### Films that contain molybdenum compared by surface energy, density of states near the Fermi level, work function and mean nearest-neighbour distance

For 7 films that contain molybdenum, the table gives the surface energy, density of states near the Fermi level, work function and mean nearest-neighbour distance that PBEsol calculations in the unnamed code yield.

| crystal | crystal structure | film | surface energy (J/m²) | DOS within 0.2 eV of the Fermi level (states/eV per atom) | work function (eV) | mean nearest-neighbour distance (Å) |
|---|---|---|---|---|---|---|
| TaWMo(100) | Fmm2 | 4.8 Å | 3.78 | 1.396 | 4.1 | 2.526 |
| WMoC(11-20) | P3m1 | 4.5 Å | 3.51 | 0.929 | 4.2 | 2.049 |
| TiMo6(110) | C2/m | 8.6 Å | 3.32 | 0.911 | 4.4 | 2.574 |
| IrMo(10-10) | R-3m | 4.7 Å | 2.93 | 0.891 | 4.9 | 2.519 |
| Ta2NbWMo2(010) | Cmm2 | 4.6 Å | 2.87 | 1.258 | 4.7 | 2.643 |
| TaWMoP3(010) | Amm2 | 6.5 Å | 2.64 | 0.739 | 4.5 | 2.449 |
| VMoN2(10-10) | P-3m1 | 7.2 Å | 2.44 | 0.635 | 4.5 | 2.013 |

The lowest density of states near the Fermi level belongs to VMoN2(10-10) (0.635 states/eV per atom), the highest density of states near the Fermi level to TaWMo(100) (1.396 states/eV per atom). When we move to crystals whose density of states near the Fermi level is higher, the surface energy mostly becomes higher too. Ta2NbWMo2(010) runs against this tendency: its density of states near the Fermi level is higher than that of TiMo6(110) (1.258 states/eV per atom against 0.911 states/eV per atom), yet its surface energy is lower (2.87 J/m² against 3.32 J/m²). If we average over the 3 crystals that contain tantalum, we obtain a density of states near the Fermi level of 1.131 states/eV per atom. The remaining crystals give 0.842 states/eV per atom.